**Computed formation energy and minimum optical phonon frequency of crystals of three elements**

Below are the formation energy and minimum optical phonon frequency of 19 crystals of three elements. All values come from MACE-MPA-0 calculations run in MACE.

| crystal | structure | formation energy (eV/atom) | min. optical phonon at Γ (cm⁻¹) |
|---|---|---|---|
| LuYO3 | R-3c | −3.62 | −195 |
| Zr3GeO8 | P2/m | −3.01 | 50 |
| SnSiO4 | Ima2 | −2.16 | −124 |
| MgZnO2 | Pmn2_1 | −2.15 | 108 |
| Zr2N2O | I4/mmm | −2.07 | 131 |
| NbSi3O8 | Cmmm | −2.00 | −364 |
| HfTiN | Cmmm | −1.32 | 63 |
| AlNO4 | P3_221 | −1.11 | 83 |
| SrPBr | I4mm | −0.88 | 49 |
| CdPbTe2 | P3m1 | −0.35 | 18 |
| BaBe2Sb2 | I4/mmm | −0.32 | 43 |
| TiAl10W | P312 | −0.19 | 112 |
| FeNi2Pt | Cmmm | −0.09 | 91 |
| InAgAu3 | P3m1 | −0.07 | 44 |
| VFe2Sn | Ama2 | 0.04 | 33 |
| Cu3Ag3Sn2 | Pm | 0.05 | 46 |
| ZrRu3N4 | Cmmm | 0.07 | −352 |
| In5B2Sb7 | R3m | 0.22 | 19 |
| RuWN2 | P4/mmm | 0.34 | −392 |

The highest minimum optical phonon frequency in the table belongs to Zr2N2O (131 cm⁻¹), and the lowest to RuWN2 (−392 cm⁻¹). For this set of crystals, knowing the formation energy tells us little about the minimum optical phonon frequency. SnSiO4 and MgZnO2 have nearly the same formation energy (−2.16 eV/atom and −2.15 eV/atom), but clearly different minimum optical phonon frequencies: −124 cm⁻¹ for SnSiO4 and 108 cm⁻¹ for MgZnO2.

Keep in mind when reading the phonon table that a negative frequency is really an imaginary one, and it signals that this form of the structure is not stable.